Calculated maximum lasting d-shell moment and Sommerfeld coefficient for crystals that contain nickel

The table lists the maximum lasting d-shell moment and Sommerfeld coefficient of 8 crystals that contain nickel, calculated with PBEsol+DMFT in w2dynamics. All structures were relaxed with PBEsol before these calculations. The DMFT results are for the paramagnetic state at 600 K. Mean atomic masses are taken from the formulae, not from the calculations.

```
crystal,structure,max. lasting moment of a d shell (μB),Sommerfeld coefficient γ (mJ/(K²·mol of atoms)),mean atomic mass (u)
Ni2Ir7,P-31m,0.146,3.0,162.5
Ba2NiPtSe6,P-3m1,0.119,0.7,100.2
MgNi2Te3,P6_322,0.199,1.8,87.4
SrTiNiAs2,I-4m2,0.071,0.3,68.8
Co3NiCu4,Pm,1.233,16.1,61.2
Fe3Ni,C2/m,1.608,14.7,56.6
AlCo3Ni4,P2/m,0.869,12.5,54.8
Ti3NiS6,R-3,0.252,1.0,39.5
```

Values of Sommerfeld coefficient range from 0.3 mJ/(K²·mol of atoms) for SrTiNiAs2 to 16.1 mJ/(K²·mol of atoms) for Co3NiCu4. Where the maximum lasting d-shell moment is larger, the Sommerfeld coefficient is mostly larger too. For Ti3NiS6 and Ni2Ir7 the order is different: Ti3NiS6 has the larger maximum lasting d-shell moment (0.252 μB versus 0.146 μB), while its Sommerfeld coefficient (1.0 mJ/(K²·mol of atoms)) is smaller than that of Ni2Ir7 (3.0 mJ/(K²·mol of atoms)).